### Calculated maximum zone-centre phonon frequency without LO shift, bulk modulus, shear modulus and mean nearest-neighbour distance of crystals of space group C2/m

This memo covers 13 crystals of space group C2/m. Their maximum zone-centre phonon frequency without LO shift, bulk modulus, shear modulus and mean nearest-neighbour distance were calculated with MACE using MACE-MPA-0, and the results are tabulated below.

| crystal | max. phonon at Γ, no LO shift (cm⁻¹) | bulk modulus (GPa) | shear modulus (GPa) | mean nearest-neighbour distance (Å) |
|---|---|---|---|---|
| LuYSi2O7 | 1050 | 142 | 64 | 1.7504 |
| LaMg2NbO6 | 743 | 119 | 41 | 2.0330 |
| ZrHfSn2O8 | 721 | 185 | 89 | 2.0961 |
| HfTi2NbO8 | 651 | 185 | 82 | 2.0159 |
| HfNbRu2O8 | 651 | 200 | 65 | 2.0248 |
| Sr2SnPbO6 | 650 | 127 | 56 | 2.1853 |
| Ti2NbVN4 | 567 | 239 | 129 | 2.0798 |
| Al5Cu3Ru2 | 358 | 156 | 67 | 2.5145 |
| FeNi6Os | 247 | 238 | 111 | 2.5154 |
| Ni3Sn2Sb2 | 220 | 98 | 41 | 2.6248 |
| SrScFe4Ge4 | 218 | 76 | 39 | 2.4908 |
| Cu3AuSn4 | 191 | 71 | 22 | 2.6374 |
| Ta3W4 | 190 | 307 | 104 | 2.7760 |

For mean nearest-neighbour distance, the extremes are Ta3W4 at 2.7760 Å and LuYSi2O7 at 1.7504 Å, the former being the largest and the latter the smallest in the table. There is a general tendency for the maximum zone-centre phonon frequency without LO shift to be lower where the mean nearest-neighbour distance is larger. LaMg2NbO6 and HfTi2NbO8 are an exception: the mean nearest-neighbour distance of LaMg2NbO6 is larger (2.0330 Å against 2.0159 Å), but its maximum zone-centre phonon frequency without LO shift of 743 cm⁻¹ is higher than that of HfTi2NbO8 (651 cm⁻¹). Another departure from the trend is seen with FeNi6Os and SrScFe4Ge4. The mean nearest-neighbour distance of FeNi6Os is larger than that of SrScFe4Ge4 (2.5154 Å against 2.4908 Å), but the maximum zone-centre phonon frequency without LO shift of FeNi6Os is higher, at 247 cm⁻¹ compared with 218 cm⁻¹.